Here you find 7 point defects in crystals that contain calcium with their maximum shift of a host atom, outward shift of the neighbours and maximum gap near the Fermi level, all calculated with PBEsol using Quantum ESPRESSO.

```
crystal,crystal structure,defect,max. shift of a host atom (Å),mean outward shift of neighbours (Å),max. gap near the Fermi level (eV)
CaLiN,Pnma,"Ca vacancy, cell of 23 atoms",2.13,-0.367,1.359
CaSO4,P6_222,"S vacancy, cell of 35 atoms",2.69,-0.281,2.714
CaCdF4,R-3m,"Cd-on-Ca antisite, cell of 24 atoms",0.00,0.000,3.853
CaCdO2,P4/mmm,"Cd-on-Ca antisite, cell of 32 atoms",0.02,0.006,0.288
CaF2,Pnma,"F vacancy (3-fold site), cell of 23 atoms",0.04,0.040,5.427
Ca2HN,P-3m1,"N vacancy, cell of 35 atoms",0.12,0.117,0.856
CaMgO4,P2_1/c,"Ca-on-Mg antisite, cell of 24 atoms",0.17,0.153,3.302
```

The largest maximum gap near the Fermi level in the table belongs to the F vacancy in CaF2 (5.427 eV), the smallest to the Cd-on-Ca antisite in CaCdO2 (0.288 eV). Sorting the table by maximum gap near the Fermi level does not bring the maximum shift of a host atom values into any recognizable order.